Computed density of states near the Fermi level and substitution energy for point defects in crystals that contain tin

Calculations with r2SCAN+rVV10 in VASP gave the density of states near the Fermi level and substitution energy listed here for 7 point defects in crystals that contain tin.

| crystal | crystal structure | defect | DOS within 0.4 eV of the Fermi level (states/eV per atom) | substitution energy (eV) |
|---|---|---|---|---|
| GeSn6C5 | P3m1 | B-doped, cell of 36 atoms | 0.1 | -1.1 |
| SnO | P4/nmm | Co-doped, cell of 32 atoms | 0.0 | 1.3 |
| Ge2SnSb2Te6 | R3m | Cu-doped, cell of 33 atoms | 0.2 | 0.1 |
| Sn3Te4 | R-3m | As-doped, cell of 28 atoms | 0.5 | 0.7 |
| GeSn | P3m1 | Pb-doped, cell of 24 atoms | 0.1 | 0.5 |
| PtSnSe4 | P-3m1 | W-doped, cell of 24 atoms | 0.3 | 0.8 |
| NbW2SnS8 | P-6m2 | P-doped, cell of 36 atoms | 0.2 | 2.2 |

Across the table, the substitution energy gave no clear indication of the density of states near the Fermi level. We considered neutral defects only, and their energies refer to the pure elements as the source and sink of atoms.